For 10 sheets that contain selenium, we compute the effective hole mass and minimum direct gap with PBE, using GPAW, and collect the results in the table below. For the geometry, we rely on a prior relaxation with PBEsol.

```
crystal      hole mass (mₑ)  minimum direct gap (eV)
Ge5SnSe3O3              0.7                     1.79
Mo3Se2S4                0.6                     1.71
W2Se3S                  0.4                     1.69
ScSbSe3                 0.4                     1.46
Ge5SnSe3S3              0.2                     1.15
Sc2Bi2Te5Se             0.3                     1.12
HgSbSeS2                0.5                     1.08
GaIn2Sb3Se9             0.4                     0.97
Ge5SnTe3Se3             0.1                     0.76
In2Bi2Te5Se             0.2                     0.63
```

- At 0.7 mₑ, the effective hole mass of Ge5SnSe3O3 is the largest effective hole mass in the table. The smallest effective hole mass belongs to Ge5SnTe3Se3, with 0.1 mₑ.
- The minimum direct gap and the effective hole mass mostly rise together: a larger minimum direct gap usually comes with a larger effective hole mass.
- The trend breaks for Ge5SnSe3S3 and GaIn2Sb3Se9. Although the minimum direct gap of Ge5SnSe3S3 is larger (1.15 eV, compared with 0.97 eV for GaIn2Sb3Se9), the effective hole mass of Ge5SnSe3S3 is smaller (0.2 mₑ, compared with 0.4 mₑ).
- For the effective hole mass, we find a mean of 0.2 mₑ among the 3 crystals that contain tellurium and a mean of 0.5 mₑ among the others.